Below are the band gaps of 8 crystals of space group R3m that contain oxygen. The calculations used PBE0 as implemented in VASP 6.6.1. All structures had been relaxed beforehand with PBEsol. Mean atomic masses need no calculation of the kind above. They are read off the chemical formula.

| crystal | mean atomic mass (u) | band gap (eV) |
|---|---|---|
| BaTiO3 | 47 | 4.54 |
| SrTiO3 | 37 | 4.12 |
| NaCNO | 16 | 6.65 |
| ScZnGaO4 | 35 | 4.89 |
| ZrTiSn2O6 | 47 | 3.87 |
| MgTiO3 | 24 | 4.43 |
| CaTiO3 | 27 | 4.57 |
| PbTiO3 | 61 | 4.03 |

NaCNO has the largest band gap in the table, 6.65 eV, and ZrTiSn2O6 has the smallest band gap, 3.87 eV. Compared pair by pair, the crystal whose mean atomic mass is higher usually has the smaller band gap. The tendency does not hold for ScZnGaO4 and MgTiO3. Although ScZnGaO4 has a higher mean atomic mass (35 u against 24 u), its band gap of 4.89 eV is larger than the 4.43 eV of MgTiO3. The band gap neither rises nor falls all the way along the series MgTiO3 4.43 eV, CaTiO3 4.57 eV, SrTiO3 4.12 eV, BaTiO3 4.54 eV.